LDA calculations in FLEUR give the band gaps shown below for 8 crystals of space group P-43m. The geometries come from an earlier r2SCAN relaxation. Only the mean atomic mass is not a calculated quantity, as it is set by the formula.

\begin{tabular}{lrr}
\hline
crystal & band gap (eV) & mean atomic mass (u) \\
\hline
Al3InP4 & 1.65 & 40.0 \\
GaAl3As4 & 0.98 & 56.3 \\
Cu4I3Cl & 0.75 & 83.8 \\
Si5Ge3 & 0.40 & 44.8 \\
Hg4Se3S & 0.00 & 133.9 \\
Si4GeC3 & 0.00 & 27.6 \\
Cu3AsS4 & 0.00 & 49.2 \\
AlB3Sb4 & 0.00 & 68.3 \\
\hline
\end{tabular}

Here the mean atomic mass and the band gap are not clearly related. Mean band gap: 0.88 eV for the 3 crystals that contain aluminium, 0.23 eV for the others.